# Results for crystals that contain cobalt: volume per atom and net spin moment per atom

The table lists volume per atom and net spin moment per atom for 15 crystals that contain cobalt, calculated with optB88-vdW in SIESTA.

```
crystal	volume per atom (Å³)	net moment per atom (μB)
Fe3Co3Ni2 (Pmmm)	11.162	1.734
CoAg2Au (Pmm2)	16.179	0.443
CoIr (P4/mmm)	12.670	0.484
CoCuAu (P3m1)	14.120	0.000
CoCuPt (P3m1)	13.219	0.000
MgZnCo2F10 (C2)	12.319	0.571
CoPdSi2 (Pmmn)	13.253	0.078
CdCoSe2 (P-4m2)	24.166	0.734
FeCoNiPt (Pmmm)	12.439	1.399
FeCoO4 (P2/m)	9.931	0.491
ZnCoSe2 (P-4m2)	21.970	0.663
InCoCu (P3m1)	15.505	0.000
Fe3Co3Pt2 (Pmmm)	12.670	1.763
CoNiPd2 (Cm)	13.233	0.792
CoCl2 (CdI2 type)	20.388	1.000
```

Of all the entries, CdCoSe2 reaches the largest volume per atom and FeCoO4 the smallest, with 24.166 Å³ and 9.931 Å³ respectively. Within this set, there is no evident tendency linking volume per atom with net spin moment per atom. CoCuPt and CoNiPd2 have nearly the same volume per atom (13.219 Å³ and 13.233 Å³), yet their net spin moments per atom differ clearly: 0.000 μB and 0.792 μB. Of the crystals in the table, 4 contain iron. Their mean volume per atom is 11.550 Å³, against 16.093 Å³ for the others.